### Calculated volume per atom and density of crystals that contain phosphorus

We look at the volume per atom and density of 10 crystals that contain phosphorus. The numbers are calculated, not measured. The method is MACE-MPA-0, and the program is MACE. The mean atomic mass is not a calculated result. It follows directly from the formula.

| crystal | volume per atom (Å³) | mean atomic mass (u) | density (g/cm³) |
|---|---|---|---|
| Hf4P3C (Pmmm) | 16.388 | 102.4 | 10.372 |
| ReMoAs2P2 (Cm) | 15.452 | 82.3 | 8.847 |
| La2TaPO8 (Cm) | 12.604 | 51.5 | 6.782 |
| FeCuP (P-62m) | 11.663 | 50.1 | 7.136 |
| NbP4 (P4/mmm) | 16.536 | 43.4 | 4.354 |
| K3Nb2Ag6PS12 (I222) | 25.102 | 56.9 | 3.765 |
| MgSiP2 (P3m1) | 21.374 | 28.6 | 2.221 |
| Cs2AgPCl6 (Fm-3m) | 28.879 | 61.7 | 3.550 |
| Al2Ga4SbAs4P (C2) | 23.952 | 65.4 | 4.537 |
| GaTlAsP (Ima2) | 25.647 | 95.0 | 6.151 |

- The density and the volume per atom tend to move in opposite directions. A higher density mostly comes with a smaller volume per atom.
- One exception is GaTlAsP against MgSiP2. GaTlAsP has the higher density (6.151 g/cm³ against 2.221 g/cm³). Yet its volume per atom is larger: 25.647 Å³ against 21.374 Å³.
- Why is GaTlAsP denser than MgSiP2? Not because its atoms are packed closer, since they are not. The cause is mass: 95.0 u on average for GaTlAsP, 28.6 u for MgSiP2. Density divides mean atomic mass by volume per atom. The larger mass wins.
- Cs2AgPCl6 has the largest volume per atom here, 28.879 Å³. FeCuP has the smallest, 11.663 Å³.